Calculations with r2SCAN in VASP gave the change in volume per atom and maximum gap near the Fermi level of the 7 point defects in crystals that contain silver shown below.

| crystal | crystal structure | defect | change in volume (%) | max. gap near the Fermi level (eV) |
|---|---|---|---|---|
| Cs2AgAuCl6 | I4/mmm | I-doped, cell of 30 atoms | 2.919 | 1.52 |
| In3AgP2Te2 | P-4m2 | 25% Ge | 1.075 | 0.40 |
| VAg3Te4 | P-43m | Bi-doped, cell of 32 atoms | 0.032 | 0.42 |
| Na2Ag2TeSe | P4mm | As-doped, cell of 24 atoms | −0.078 | 0.49 |
| AlGaAg2Te4 | I-4 | Zn-doped, cell of 32 atoms | −0.415 | 1.11 |
| CsRbAgSbCl6 | F-43m | As-doped, cell of 40 atoms | −1.794 | 1.38 |
| InAgO2 | R-3m | 25% Mg | −4.633 | 1.36 |

Within this set, the maximum gap near the Fermi level does not follow the change in volume per atom in any recognizable way. For the 4 entries that contain tellurium, the mean maximum gap near the Fermi level comes to 0.60 eV. For the rest it is 1.42 eV. No crystal in the table exceeds the maximum gap near the Fermi level of I-doped Cs2AgAuCl6, which is 1.52 eV. None falls below that of In3AgP2Te2 with 25% Ge, which is 0.40 eV.